## A table of gap between filled and empty levels and outward shift of the neighbours for point defects in crystals that contain aluminium

This table covers 13 point defects in crystals that contain aluminium. For each, it gives the gap between filled and empty levels and outward shift of the neighbours, calculated with rev-vdW-DF2 in VASP 6.6.1.

| crystal | crystal structure | defect | gap between filled and empty levels (eV) | mean outward shift of neighbours (Å) |
|---|---|---|---|---|
| Al4Se3S | Cm | Al-on-S antisite, cell of 32 atoms | 0.08 | 0.39 |
| AlCoBi2O6 | Pmm2 | O vacancy (next to 2 Al), cell of 29 atoms | 0.07 | 0.24 |
| AlPSe4 | I222 | Se-on-P antisite, cell of 36 atoms | 0.05 | 0.23 |
| AlGe2SbTe5 | P3m1 | Te-on-Al antisite, cell of 36 atoms | 0.00 | 0.20 |
| AlHO2 | Cmc2_1 | Al vacancy, cell of 31 atoms | 0.00 | 0.15 |
| AlB3N4 | Pm | N vacancy (site 3 of 4), cell of 31 atoms | 0.20 | 0.14 |
| Al2SeS | P-6m2 | Se-on-S antisite, cell of 32 atoms | 1.17 | 0.04 |
| Al2CdSnO6 | P-3m1 | O vacancy (next to 3 Al), cell of 29 atoms | 0.00 | -0.04 |
| ScAlCl6 | R3 | Al-on-Sc antisite, cell of 32 atoms | 3.66 | -0.14 |
| AlBN2 | Cm | B-on-Al antisite, cell of 32 atoms | 2.82 | -0.21 |
| Al2PN | R3m | P vacancy, cell of 51 atoms | 0.00 | -0.22 |
| Al2Te3 | R3 | Te vacancy (site 3 of 4), cell of 29 atoms | 0.00 | -0.38 |
| AlSe | C2/m | Al vacancy, cell of 35 atoms | 0.00 | -0.42 |

Here, knowing the outward shift of the neighbours says little about the gap between filled and empty levels.